Using VASP at the PBEsol level, we obtained the maximum shift of a host atom and outward shift of the neighbours of 13 iron vacancies in crystals that contain oxygen, as listed below.

\begin{tabular}{lrrrr}
\hline
crystal & crystal structure & defect & max. shift of a host atom (Å) & mean outward shift of neighbours (Å) \\
\hline
FeBO3 & R-3c & Fe vacancy, cell of 39 atoms & 0.281 & 0.23 \\
BiFeO3 & R3c & Fe vacancy, cell of 29 atoms & 0.246 & 0.20 \\
La2AlFeO6 & R-3 & Fe vacancy, cell of 39 atoms & 0.152 & 0.10 \\
TiFe2PbO6 & R3 & Fe vacancy (site 1 of 2), cell of 39 atoms & 0.481 & 0.26 \\
FeSbO3 & R3c & Fe vacancy, cell of 29 atoms & 0.687 & 0.28 \\
AlFeBi2O6 & R3 & Fe vacancy, cell of 39 atoms & 0.315 & 0.13 \\
NbFeO4 & P2/c & Fe vacancy, cell of 23 atoms & 0.240 & 0.19 \\
InFeO3 & P6\_3/mmc & Fe vacancy, cell of 29 atoms & 0.403 & 0.29 \\
GeFe2O4 & spinel & Fe vacancy, cell of 27 atoms & 0.188 & 0.09 \\
InFe3O6 & R3 & Fe vacancy (site 2 of 3), cell of 39 atoms & 0.257 & 0.19 \\
NaFeO2 & P4\_12\_12 & Fe vacancy, cell of 31 atoms & 0.729 & 0.37 \\
ZnFe5O8 & F-43m & Fe vacancy (6-fold site), cell of 27 atoms & 0.296 & 0.19 \\
CrFeO3 & R32 & Fe vacancy, cell of 39 atoms & 0.247 & 0.10 \\
\hline
\end{tabular}

Of all entries, the Fe vacancy in NaFeO2 has the largest outward shift of the neighbours (0.37 Å) and the Fe vacancy in GeFe2O4 the smallest (0.09 Å). Across the table, outward shift of the neighbours and maximum shift of a host atom broadly rise together. For the Fe vacancy in BiFeO3 and the Fe vacancy in AlFeBi2O6, the trend does not hold: the outward shift of the neighbours is 0.20 Å for the Fe vacancy in BiFeO3 and 0.13 Å for the Fe vacancy in AlFeBi2O6, whereas the maximum shift of a host atom is 0.246 Å and 0.315 Å, respectively, so the maximum shift of a host atom of the Fe vacancy in BiFeO3 is smaller. Likewise, the Fe vacancy in NbFeO4 shows a larger outward shift of the neighbours than the Fe vacancy in CrFeO3 (0.19 Å and 0.10 Å, respectively) but a maximum shift of a host atom that is smaller (0.240 Å against 0.247 Å).